### Films that contain antimony: band gap, surface energy and work function

Calculations with PBEsol in VASP 6.6.1 gave the band gap, surface energy and work function of the 18 films that contain antimony listed here.

```
crystal	crystal structure	film	band gap (eV)	surface energy (J/m²)	work function (eV)
Al2InSb3(010)	Imm2	6.7 Å	0.000	0.634	4.9
ZrSb(001)	P2_13	8.4 Å	0.000	1.288	4.0
CrSb(11-20)	NiAs type	5.9 Å	0.000	1.339	4.5
AlNi2AuSb2(11-20)	R3m	6.2 Å	0.000	1.072	4.7
Mn2NiAuSb2(11-20)	R3m	4.3 Å	0.000	1.036	4.5
Al2SbAs(010)	Cm	10.6 Å	0.000	0.584	4.3
LaSb2(110)	Cmce	4.4 Å	0.000	0.557	4.2
NbGeSb(100)	P4/nmm	7.4 Å	0.000	1.677	4.4
ReSb4(010)	P-1	19.4 Å	0.000	0.601	4.5
In2Au3Sb(010)	C2/m	10.5 Å	0.000	0.371	4.3
InAu3BiSb(010)	P2_1/m	8.2 Å	0.000	0.485	4.1
NiSnSb2(11-20)	R3m	6.3 Å	0.000	0.332	4.4
In2AuSb3(010)	Imm2	20.9 Å	0.000	0.454	4.7
AlGa2Sb3(100)	Imm2	6.5 Å	0.000	0.607	4.8
TaGe2Sb(11-20)	R3m	7.3 Å	0.000	0.778	4.7
InSb(100)	Imm2	11.2 Å	0.000	0.438	4.2
CdSnBiSb(11-20)	R3m	7.0 Å	0.000	0.399	4.6
CuAuSb2(10-10)	P-3m1	11.1 Å	0.000	0.528	4.4
```

Sorting the crystals by work function left their values of surface energy without any clear pattern. Of the crystals listed, NbGeSb(100) had the highest surface energy, 1.677 J/m², and NiSnSb2(11-20) had the lowest surface energy, 0.332 J/m². Averaged over the 5 crystals that contain indium, the surface energy was 0.476 J/m², and over the rest 0.831 J/m².